Calculated Poisson's ratio and formation energy of crystals that contain copper

Listed below are 12 crystals that contain copper together with their Poisson's ratio and formation energy, as calculated in MACE 0.3.16 at the MACE-MPA-0 level.

| crystal | Poisson's ratio | formation energy (eV/atom) |
|---|---|---|
| Cu2PS4 (I-42m) | 0.2925 | −0.260 |
| Al5Ni2CuPtIr (Cm) | 0.3015 | −0.623 |
| Ni3Cu3Sn2 (Amm2) | 0.3330 | −0.091 |
| ScGaCu2O4 (P312) | 0.3398 | −1.960 |
| Co5CuAg6 (P3m1) | 0.3424 | 0.284 |
| Cu5Ag (P4/mmm) | 0.3453 | 0.052 |
| Cu5Mo (R-3c) | 0.3721 | 0.274 |
| CuPtMo6 (Pm-3) | 0.3740 | 0.007 |
| Cu2AuPdSn2 (I4mm) | 0.3768 | −0.180 |
| MgCuO2 (R3m) | 0.3800 | −1.632 |
| Al3Cu (Cu3Au type) | 0.3868 | −0.034 |
| Na3Cu5O4 (Cm) | 0.4018 | −0.862 |

For the formation energy, the extremes are Co5CuAg6 (0.284 eV/atom) and ScGaCu2O4 (−1.960 eV/atom), the former being the highest and the latter the lowest. Knowing the formation energy of a crystal here tells us little about its Poisson's ratio. The 3 crystals that contain oxygen have a mean formation energy of −1.485 eV/atom, the others a mean of −0.063 eV/atom.